The table below lists the density, formation energy, volume per atom and effective electron mass of 7 crystals that contain thallium, all calculated with LDA in SIESTA.

| crystal | density (g/cm³) | formation energy (eV/atom) | volume per atom (Å³) | electron mass (mₑ) |
|---|---|---|---|---|
| InTlI2 (P4/mmm) | 7.03 | -0.8545 | 33.83 | 0.256 |
| NaTlI2 (P4/mmm) | 6.21 | -1.2398 | 32.16 | 0.402 |
| LiTlI2 (P4/mmm) | 6.31 | -1.1472 | 30.62 | 0.461 |
| Tl4SnS4 (P-43m) | 7.14 | -0.4081 | 27.50 | 0.362 |
| KTl2Bi3S6 (C2/m) | 6.79 | -0.7139 | 25.83 | 0.189 |
| BaSrTl4O4 (P2/m) | 9.04 | -1.7136 | 20.32 | 0.253 |
| YTlO3 (R32) | 7.97 | -2.5339 | 14.22 | 0.252 |

There is a general tendency for a higher density to come with a smaller volume per atom, with some exceptions. Compare InTlI2 with LiTlI2: the density is higher for InTlI2 (7.03 g/cm³ against 6.31 g/cm³), while the volume per atom is larger (33.83 Å³ against 30.62 Å³). InTlI2 beats LiTlI2 in density because its atoms weigh more on average, 143.2 u compared with 116.3 u. That is enough to make up for its larger volume per atom. BaSrTl4O4 stands out with the highest density in the table (9.04 g/cm³), and NaTlI2 has the lowest density (6.21 g/cm³). For the 3 entries that contain iodine, the mean density comes to 6.52 g/cm³, while the remaining crystals average 7.73 g/cm³.